## Results on density of states near the Fermi level, density and volume per atom for crystals of three elements

Calculations with WC in Quantum ESPRESSO have now been completed for 9 crystals of three elements, and the table presents the resulting density of states near the Fermi level, density and volume per atom. The column for mean atomic mass requires no calculation, since it is determined by the formula.

\begin{tabular}{lrrrrr}
\hline
crystal & structure & DOS within 0.2 eV of the Fermi level (states/eV per atom) & mean atomic mass (u) & density (g/cm³) & volume per atom (Å³) \\
\hline
B2AsN & R3m & 0.054 & 28 & 4.7 & 9.735 \\
CuPdO2 & R-3m & 0.799 & 50 & 7.6 & 10.985 \\
PdCu3N & Pm-3m & 0.097 & 62 & 9.2 & 11.207 \\
YNiC2 & Amm2 & 0.322 & 43 & 6.0 & 11.876 \\
Al2CoCu & Heusler & 0.509 & 44 & 6.1 & 12.024 \\
NiCu2Ag & P-3m1 & 0.533 & 73 & 9.7 & 12.583 \\
La2CuO4 & I4/mmm & 0.124 & 58 & 6.8 & 14.085 \\
CoAuAs2 & P-3m1 & 0.670 & 101 & 10.2 & 16.447 \\
BaPtSi3 & I4mm & 0.334 & 83 & 7.1 & 19.435 \\
\hline
\end{tabular}

On the whole, volume per atom and mean atomic mass move in the same direction across the table, although individual crystals depart from this. This does not hold for YNiC2 and CuPdO2. The volume per atom is 11.876 Å³ for YNiC2 and 10.985 Å³ for CuPdO2, while the mean atomic mass is 43 u and 50 u, so the mean atomic mass of YNiC2 is lower. Of the crystals in the table, BaPtSi3 has the largest volume per atom, at 19.435 Å³, and B2AsN the smallest, at 9.735 Å³.